For 14 crystals of space group P2/m, we compute the density of states near the Fermi level, density and mean nearest-neighbour distance with r2SCAN, using the unnamed code, and collect the results in the table below. The column for mean atomic mass needs no calculation, since the formula alone determines it.

| crystal | mean atomic mass (u) | DOS within 0.2 eV of the Fermi level (states/eV per atom) | density (g/cm³) | mean nearest-neighbour distance (Å) |
|---|---|---|---|---|
| WMo3N4 | 65.96 | 0.44 | 11.0 | 2.17 |
| ZrNbMo2N4 | 54.01 | 0.31 | 8.4 | 2.20 |
| HfNbMo2N4 | 64.92 | 0.41 | 10.1 | 2.21 |
| NaCr2S4 | 36.46 | 0.45 | 3.1 | 2.45 |
| Ni2CuAuSn4 | 106.59 | 0.42 | 9.5 | 2.58 |
| Al5Co | 32.31 | 0.32 | 3.8 | 2.60 |
| Ni2CuPdSn4 | 95.27 | 0.44 | 8.7 | 2.60 |
| LuVMo2 | 104.45 | 0.93 | 10.2 | 2.66 |
| AgW3 | 164.85 | 0.62 | 17.0 | 2.68 |
| NbMo5 | 95.44 | 0.48 | 9.9 | 2.72 |
| TiNbMo2 | 83.17 | 1.09 | 8.5 | 2.72 |
| NbMo3 | 95.19 | 0.47 | 9.8 | 2.75 |
| HfNbMo2 | 115.82 | 0.99 | 11.0 | 2.75 |
| ZrNbMo2 | 94.01 | 1.05 | 8.9 | 2.76 |

The highest density we find is that of AgW3, 17.0 g/cm³, and the lowest density is that of NaCr2S4, 3.1 g/cm³. The mean atomic mass and the density mostly rise together: a higher mean atomic mass usually comes with a higher density.

The trend breaks for Ni2CuAuSn4 and WMo3N4. Although the mean atomic mass of Ni2CuAuSn4 is higher (106.59 u, compared with 65.96 u for WMo3N4), the density of Ni2CuAuSn4 is lower (9.5 g/cm³, compared with 11.0 g/cm³). In Ni2CuAuSn4 the atoms are heavier than in WMo3N4, but they also have more room, at 18.701 Å³ per atom against 9.982 Å³. Density is mean atomic mass divided by volume per atom, so the larger volume makes Ni2CuAuSn4 the less dense of the two.